Electron affinity, minimum direct gap and ionisation energy of films with (11-20) faces: calculated values

For 10 films with (11-20) faces, I calculated the electron affinity, minimum direct gap and ionisation energy with RPBE in Quantum ESPRESSO. The results are in the table below. All structures had first been relaxed with PBE, and the calculations were made on those.

| crystal | crystal structure | film | electron affinity (eV) | minimum direct gap (eV) | ionisation energy (eV) |
|---|---|---|---|---|---|
| Si3C(11-20) | P3m1 | 3.4 Å | 4.36 | 0.19 | 4.5 |
| Ge2SnTe3(11-20) | – | 13 Å, Sn at the surface | 3.75 | 0.30 | 4.0 |
| Ge2PbTe3(11-20) | – | 13 Å, Pb at the surface | 3.49 | 0.63 | 4.0 |
| GeTe(11-20) | – | 13 Å, Ge at the surface | 3.97 | 0.78 | 4.7 |
| HfSiC2(11-20) | R3m | 6.6 Å | 2.80 | 0.89 | 3.7 |
| CdGe2Te3(11-20) | – | 13 Å, Cd at the surface | 4.08 | 0.95 | 4.6 |
| Al5As3P2(11-20) | R3m | 8.0 Å | 4.15 | 1.52 | 5.4 |
| Mg2PCl(11-20) | P3m1 | 11.9 Å | 3.21 | 1.72 | 4.9 |
| CdS(11-20) | wurtzite | 10.5 Å | 4.15 | 1.83 | 6.0 |
| CdHgS2(11-20) | P3m1 | 4.2 Å | 3.95 | 1.89 | 5.8 |

Crystals with a higher ionisation energy tend, on the whole, to have a larger minimum direct gap as well. This does not hold for Si3C(11-20) and HfSiC2(11-20). The ionisation energy of Si3C(11-20) is higher, at 4.5 eV against 3.7 eV, but its minimum direct gap is smaller, at 0.19 eV against 0.89 eV.